Computed formation energy, lattice parameter a, density and Fermi velocity of crystals of space group Pmmm

Here 7 crystals of space group Pmmm appear with their formation energy, lattice parameter a, density and Fermi velocity, each computed with PBE using GPAW 26.7.0.

| crystal | formation energy (eV/atom) | a (Å) | density (g/cm³) | mean Fermi velocity (×10⁵ m/s) |
|---|---|---|---|---|
| CaCuTeO | -0.696 | 3.9852 | 4.433 | 3.787 |
| CaCuSeO | -1.009 | 3.9508 | 4.329 | 5.012 |
| ZrTiSi2 | -0.520 | 3.7887 | 4.951 | 4.344 |
| CaCuSO | -1.174 | 3.6907 | 3.743 | 5.905 |
| Ta2AuPd | -0.163 | 2.8543 | 16.229 | 5.481 |
| CuRh3 | 0.051 | 2.7123 | 11.255 | 2.677 |
| CoNiMo2 | 0.002 | 2.6408 | 9.843 | 3.437 |

- CuRh3 shows the lowest Fermi velocity, 2.677 ×10⁵ m/s, and CaCuSO the highest, 5.905 ×10⁵ m/s.
- Crystals with a higher Fermi velocity mostly have a lower formation energy.
- Compare Ta2AuPd with CaCuTeO: Ta2AuPd has the higher Fermi velocity (5.481 ×10⁵ m/s versus 3.787 ×10⁵ m/s) but the higher formation energy (-0.163 eV/atom versus -0.696 eV/atom).
- Along CaCuSO 5.905 ×10⁵ m/s, CaCuSeO 5.012 ×10⁵ m/s, CaCuTeO 3.787 ×10⁵ m/s, one element descends its group and the Fermi velocity falls step by step.